This covers 16 crystals of four elements. For each one the table gives effective hole mass and minimum direct gap, calculated with LDA in SIESTA 5.4.2. I didn't relax the structures with the method used here. They had been relaxed with PBEsol beforehand.

```
crystal      structure  hole mass (mₑ)  minimum direct gap (eV)
TaPb2PO6          Amm2           0.789                      1.8
CsNbWO6           Imma           1.548                      2.9
AlInSn2O6           R3           2.225                      1.6
Sc2GaInS6           Cm           0.650                      1.6
Y2TaNbO8          Pnc2           2.751                      3.0
Zn2CdHgTe4        P3m1           0.102                      0.3
YSc3GaN5            Cm           0.509                      1.1
Zr2HfSiO8          I-4           2.027                      4.1
Ba2ZrGeO6         Amm2           1.415                      2.3
InBiC3N6           R3c           2.427                      2.6
Mg6TeSe4S         P3m1           0.492                      1.5
MgZn2Cd2Te5       Imm2           0.203                      1.1
ScInC3N6           R3c           1.257                      2.6
Al3Ga2SbAs4      I-4m2           0.148                      0.8
Sr2ZrGeO6         Amm2           1.443                      2.6
Sc2TaNbO8         Pnc2           1.902                      3.0
```

If you sort by effective hole mass, the minimum direct gap mostly rises along with it. A larger effective hole mass tends to mean a larger minimum direct gap. Compare AlInSn2O6 with ScInC3N6. AlInSn2O6 has a larger effective hole mass (2.225 mₑ against 1.257 mₑ). Its minimum direct gap, though, is smaller: 1.6 eV against 2.6 eV. The 3 crystals that contain tellurium have a mean minimum direct gap of 1.0 eV. The others average 2.3 eV.